The volume per atom, formation energy and density of selected crystals that contain tin, as calculated

For 7 crystals that contain tin, we report the volume per atom, formation energy and density as obtained from calculations with PBE+D3(BJ), run in VASP. The mean atomic mass listed here follows from the formula and is therefore independent of the calculations.

| crystal | structure | volume per atom (Å³) | formation energy (eV/atom) | density (g/cm³) | mean atomic mass (u) |
|---|---|---|---|---|---|
| GeSnAs2 | P3m1 | 29.35 | 0.08 | 4.8 | 85.3 |
| ZrTiSn2S8 | P2/m | 21.37 | -0.95 | 4.1 | 52.7 |
| TaSnSe2S2 | Pm | 23.13 | -0.66 | 6.2 | 87.0 |
| HfSnTeSe3 | P3m1 | 26.11 | -0.72 | 7.0 | 110.3 |
| GeSn3Se4S4 | P3m1 | 23.22 | -0.37 | 5.2 | 72.7 |
| Ti2Sn2SeS7 | Cm | 20.78 | -0.86 | 4.2 | 53.0 |
| TiSnSe4 | C2/m | 23.26 | -0.67 | 5.7 | 80.4 |

Among the crystals listed, the largest volume per atom belongs to GeSnAs2 (29.35 Å³) and the smallest volume per atom to Ti2Sn2SeS7 (20.78 Å³). Looking at the volume per atom and the mean atomic mass side by side, the two tend to increase together: a larger volume per atom mostly comes with a higher mean atomic mass.

An example that runs the other way is TiSnSe4, whose volume per atom of 23.26 Å³ is larger than the 23.13 Å³ of TaSnSe2S2, while its mean atomic mass, 80.4 u, is lower than the 87.0 u found for TaSnSe2S2. Averaged over the 4 crystals that contain sulfur, the volume per atom is 22.12 Å³. For the remaining crystals the mean is 26.24 Å³.